Crystals that contain oxygen: volume per atom and bulk modulus

Calculated values (SevenNet-0+D3(BJ), SevenNet) of the volume per atom and bulk modulus are listed for 12 crystals that contain oxygen.

| crystal | volume per atom (Å³) | bulk modulus (GPa) |
|---|---|---|
| In4Si3GeO14 (R-3m) | 10.01 | 221.22 |
| Hf2GeSnO8 (Cmm2) | 11.76 | 199.13 |
| SiCO4 (F-43m) | 13.61 | 197.72 |
| AlGaIn2O6 (R3) | 11.03 | 180.85 |
| Sc3InO6 (Pc) | 11.63 | 172.01 |
| Ga2O3 (C2/m) | 10.76 | 158.85 |
| KTaO2 (P6_3/mmc) | 13.02 | 147.58 |
| Sc2SiGeO7 (Cm) | 12.11 | 139.99 |
| Y2SiGeO7 (Cm) | 13.76 | 129.34 |
| Si4SN4O (Cm) | 12.43 | 117.68 |
| NaGaO2 (Pna2_1) | 13.30 | 75.37 |
| In2Pb2O5 (Ima2) | 16.36 | 73.59 |

The bulk modulus tends to be lower where the volume per atom is larger. SiCO4 and Sc2SiGeO7 go against this. SiCO4 has the larger volume per atom (13.61 Å³ against 12.11 Å³), yet its bulk modulus is higher: 197.72 GPa against 139.99 GPa.

The tendency fails for Hf2GeSnO8 and Ga2O3 too: with 11.76 Å³ against 10.76 Å³, Hf2GeSnO8 has the larger volume per atom, but with 199.13 GPa against 158.85 GPa, its bulk modulus is higher than that of Ga2O3. Similar volume per atom, different bulk modulus: SiCO4 has 13.61 Å³ and 197.72 GPa, Y2SiGeO7 has 13.76 Å³ and 129.34 GPa. In4Si3GeO14 has the highest bulk modulus in the table, 221.22 GPa, and In2Pb2O5 the lowest, 73.59 GPa.